**Mean nearest-neighbour distance, band gap, density and density of states near the Fermi level for crystals that contain barium**

The table lists 14 crystals that contain barium with their mean nearest-neighbour distance, band gap, density and density of states near the Fermi level, calculated with r2SCAN+rVV10 in the unnamed plane-wave code.

```json
[
  {"crystal": "Ba2VInO6", "structure": "P4/mmm", "mean nearest-neighbour distance (Å)": 2.126, "band gap (eV)": 0.0, "density (g/cm³)": 6.606, "DOS within 0.2 eV of the Fermi level (states/eV per atom)": 0.076},
  {"crystal": "Ba2TaBiO6", "structure": "P4/mmm", "mean nearest-neighbour distance (Å)": 2.246, "band gap (eV)": 0.0, "density (g/cm³)": 8.066, "DOS within 0.2 eV of the Fermi level (states/eV per atom)": 0.087},
  {"crystal": "Ba2CuO3", "structure": "Immm", "mean nearest-neighbour distance (Å)": 2.188, "band gap (eV)": 0.0, "density (g/cm³)": 6.371, "DOS within 0.2 eV of the Fermi level (states/eV per atom)": 0.113},
  {"crystal": "BaZn4Si3", "structure": "P4/mmm", "mean nearest-neighbour distance (Å)": 2.627, "band gap (eV)": 0.0, "density (g/cm³)": 5.364, "DOS within 0.2 eV of the Fermi level (states/eV per atom)": 0.203},
  {"crystal": "BaCaSi4", "structure": "P-3m1", "mean nearest-neighbour distance (Å)": 2.658, "band gap (eV)": 0.0, "density (g/cm³)": 3.475, "DOS within 0.2 eV of the Fermi level (states/eV per atom)": 0.224},
  {"crystal": "Ba2TiTaO6", "structure": "Fm-3m", "mean nearest-neighbour distance (Å)": 2.183, "band gap (eV)": 0.0, "density (g/cm³)": 7.561, "DOS within 0.2 eV of the Fermi level (states/eV per atom)": 0.228},
  {"crystal": "BaSrSi4", "structure": "P-3m1", "mean nearest-neighbour distance (Å)": 2.692, "band gap (eV)": 0.0, "density (g/cm³)": 3.859, "DOS within 0.2 eV of the Fermi level (states/eV per atom)": 0.238},
  {"crystal": "BaEuSi4", "structure": "P-3m1", "mean nearest-neighbour distance (Å)": 2.654, "band gap (eV)": 0.0, "density (g/cm³)": 4.844, "DOS within 0.2 eV of the Fermi level (states/eV per atom)": 0.408},
  {"crystal": "BaNi3O4", "structure": "Cmmm", "mean nearest-neighbour distance (Å)": 1.967, "band gap (eV)": 0.0, "density (g/cm³)": 5.472, "DOS within 0.2 eV of the Fermi level (states/eV per atom)": 0.440},
  {"crystal": "Ba2N", "structure": "R-3m", "mean nearest-neighbour distance (Å)": 2.739, "band gap (eV)": 0.0, "density (g/cm³)": 4.606, "DOS within 0.2 eV of the Fermi level (states/eV per atom)": 0.536},
  {"crystal": "BaFe2As2", "structure": "I4/mmm", "mean nearest-neighbour distance (Å)": 2.509, "band gap (eV)": 0.0, "density (g/cm³)": 6.902, "DOS within 0.2 eV of the Fermi level (states/eV per atom)": 0.597},
  {"crystal": "Ba3Ni", "structure": "Cmmm", "mean nearest-neighbour distance (Å)": 3.048, "band gap (eV)": 0.0, "density (g/cm³)": 4.109, "DOS within 0.2 eV of the Fermi level (states/eV per atom)": 0.745},
  {"crystal": "Ba3Co", "structure": "Cmmm", "mean nearest-neighbour distance (Å)": 2.981, "band gap (eV)": 0.0, "density (g/cm³)": 4.306, "DOS within 0.2 eV of the Fermi level (states/eV per atom)": 0.929},
  {"crystal": "Ba3Cu", "structure": "Cmmm", "mean nearest-neighbour distance (Å)": 3.186, "band gap (eV)": 0.0, "density (g/cm³)": 3.797, "DOS within 0.2 eV of the Fermi level (states/eV per atom)": 1.414}
]
```

Where the density is higher, the mean nearest-neighbour distance is mostly smaller. Ba2TaBiO6 and BaNi3O4 run against this. Ba2TaBiO6 has the higher density (8.066 g/cm³ against 5.472 g/cm³), but its mean nearest-neighbour distance, 2.246 Å, is larger than the 1.967 Å of BaNi3O4. The tendency is also not followed by Ba3Ni when compared with BaCaSi4. Although a higher density is recorded for Ba3Ni (4.109 g/cm³, against 3.475 g/cm³ for BaCaSi4), its mean nearest-neighbour distance of 3.048 Å is larger than that of BaCaSi4, which is 2.658 Å.